### Maximum gap near the Fermi level and distance to the site's neighbours computed for point defects in crystals that contain indium

For 6 point defects in crystals that contain indium, the maximum gap near the Fermi level and distance to the site's neighbours were calculated with PBEsol in VASP 6.6.1 and collected in the table below.

| crystal | crystal structure | defect | max. gap near the Fermi level (eV) | mean distance to neighbours (Å) |
|---|---|---|---|---|
| Sc3In2N5 | R-3m | 11.1% Ti | 0.389 | 2.176 |
| Ga4InP5 | R3m | 25% Zn | 0.847 | 2.358 |
| GaInO3 | R-3 | 12.5% Si | 1.558 | 1.840 |
| Al2InN3 | P3m1 | Se-doped, cell of 36 atoms | 0.269 | 2.467 |
| Al5InSb6 | Pm | 16.7% Sn | 0.473 | 2.701 |
| In2O3 | Pbcn | 12.5% Ga | 0.958 | 2.049 |

Al5InSb6 with 16.7% Sn showed the largest distance to the site's neighbours in the table (2.701 Å), while the smallest distance to the site's neighbours, 1.840 Å, was found for GaInO3 with 12.5% Si. Crystals with a larger distance to the site's neighbours tended to have a smaller maximum gap near the Fermi level. The tendency did not hold for Ga4InP5 with 25% Zn and Sc3In2N5 with 11.1% Ti. With a larger distance to the site's neighbours (2.358 Å against 2.176 Å), Ga4InP5 with 25% Zn nevertheless had the larger maximum gap near the Fermi level of the two (0.847 eV against 0.389 eV).